## Formation energy, effective electron mass, effective hole mass and band gap for a set of crystals that contain zinc

This table gives calculated formation energy, effective electron mass, effective hole mass and band gap for 19 crystals that contain zinc. The method is LDA, and the calculations were done in CP2K 2026.2.

\begin{tabular}{lrrrrr}
\hline
crystal & structure & formation energy (eV/atom) & electron mass (mₑ) & hole mass (mₑ) & band gap (eV) \\
\hline
Zn2SiGeP4 & I-4 & -0.2823 & 0.557 & 0.27 & 1.090 \\
MgZnSiGeP4 & I-4 & -0.2977 & 0.491 & 0.33 & 1.288 \\
MgZn2Cd3Te6 & P31m & -0.4473 & 0.085 & 0.22 & 1.057 \\
Zn2Sn2SeS3 & P3m1 & -0.5014 & 0.428 & 0.44 & 0.381 \\
Zn2TeSe & P3m1 & -0.5193 & 0.084 & 0.20 & 0.433 \\
Zn2TeSe & I-42d & -0.5430 & 0.085 & 0.22 & 1.202 \\
Zn5TeSe4 & I-4m2 & -0.6187 & 0.084 & 0.21 & 0.984 \\
Zn4CdSe5 & I-4m2 & -0.6459 & 0.079 & 0.19 & 0.971 \\
Zn4TeSe2S & I-42m & -0.6666 & 0.102 & 0.25 & 1.297 \\
Zn3PbS4 & P3m1 & -0.7428 & 0.583 & 0.53 & 0.453 \\
MgZn3Se4 & R3m & -0.7915 & 0.101 & 0.25 & 1.323 \\
Zn2AlAgS4 & I-42m & -0.9022 & 0.180 & 0.50 & 1.790 \\
Mg6ZnGeSe8 & C2/m & -0.9729 & 0.238 & 0.58 & 0.425 \\
MgZnI2Br2 & Pmm2 & -1.2504 & 0.256 & 1.04 & 2.080 \\
CaZnSeS & R3m & -1.2761 & 0.145 & 0.49 & 1.513 \\
Zn2CdBr4F2 & I4/mmm & -1.4133 & 0.250 & 0.82 & 1.471 \\
ZnCdC2O6 & R-3 & -1.6093 & 0.737 & 1.62 & 3.316 \\
ZnAlInO4 & R3m & -2.3050 & 0.264 & 2.19 & 1.850 \\
La2ZrZnO6 & R-3 & -3.2942 & 1.266 & 0.91 & 3.878 \\
\hline
\end{tabular}

In most pairs of crystals, the one with the higher formation energy has the smaller band gap. MgZnSiGeP4 and Mg6ZnGeSe8 go against this. Although MgZnSiGeP4 has the higher formation energy of the two (-0.2977 eV/atom and -0.9729 eV/atom), its band gap of 1.288 eV is larger than the 0.425 eV of Mg6ZnGeSe8. Zn2SiGeP4 and Zn2TeSe (P3m1) form a further exception. For Zn2SiGeP4 the formation energy is -0.2823 eV/atom and for Zn2TeSe (P3m1) it is -0.5193 eV/atom, so Zn2SiGeP4 has the higher formation energy. Even so, the band gap of Zn2SiGeP4, 1.090 eV, is larger than that of Zn2TeSe (P3m1), 0.433 eV. Among these crystals, La2ZrZnO6 has the largest band gap (3.878 eV) and Zn2Sn2SeS3 the smallest band gap (0.381 eV). Band gaps from LDA usually fall short of measured values.